Formation energy and degree of spin polarisation near the Fermi level of crystals of space group I-4m2 that contain oxygen

We ran PBEsol calculations in VASP on 10 crystals of space group I-4m2 that contain oxygen, and what you see in the table are the resulting formation energy and degree of spin polarisation near the Fermi level.

| crystal | formation energy (eV/atom) | degree of spin polarisation (%) |
|---|---|---|
| Na2MnNiO4 | -1.3638 | 24.8 |
| ErSbO4 | -2.2820 | 100.0 |
| TiTaO4 | -2.9358 | 78.0 |
| Li2FeNiO4 | -1.5030 | 48.4 |
| HfVO4 | -2.9638 | 94.3 |
| Li2FeCoO4 | -1.5378 | 53.9 |
| MnCoAg2O4 | -0.6240 | 38.3 |
| Zn2CuO3 | -1.1025 | 50.8 |
| VSbO4 | -1.8246 | 66.2 |
| NbVO4 | -2.5646 | 89.7 |

The formation energy spans from -2.9638 eV/atom for HfVO4 up to -0.6240 eV/atom for MnCoAg2O4. If you sort by formation energy, the degree of spin polarisation near the Fermi level mostly goes down, so a higher formation energy tends to come with a lower degree of spin polarisation near the Fermi level. Against the trend, ErSbO4 has a higher formation energy than TiTaO4, -2.2820 eV/atom against -2.9358 eV/atom, and a degree of spin polarisation near the Fermi level that is higher, 100.0 % against 78.0 %. For the formation energy, the 3 crystals that contain vanadium give a mean of -2.4510 eV/atom, and all the others a mean of -1.6213 eV/atom.